## Band gaps of crystals of space group P4mm

For 6 crystals of space group P4mm, the band gaps were calculated at the HSE06 level in PySCF. The results are tabulated below. The geometries used were taken from prior relaxations with PBE. The mean atomic mass listed was obtained from the formula of each crystal.

| crystal | band gap (eV) | mean atomic mass (u) |
|---|---|---|
| CsTlBrCl | 3.657 | 113.2 |
| LiNbO3 | 3.237 | 29.6 |
| PbTiO3 | 3.190 | 60.6 |
| RbNbO3 | 2.905 | 45.3 |
| KNbO3 | 2.749 | 36.0 |
| SnPbO3 | 1.924 | 74.8 |

The band gap was largest for CsTlBrCl (3.657 eV) and smallest for SnPbO3 (1.924 eV). Across these crystals, the mean atomic mass gave no useful indication of the band gap.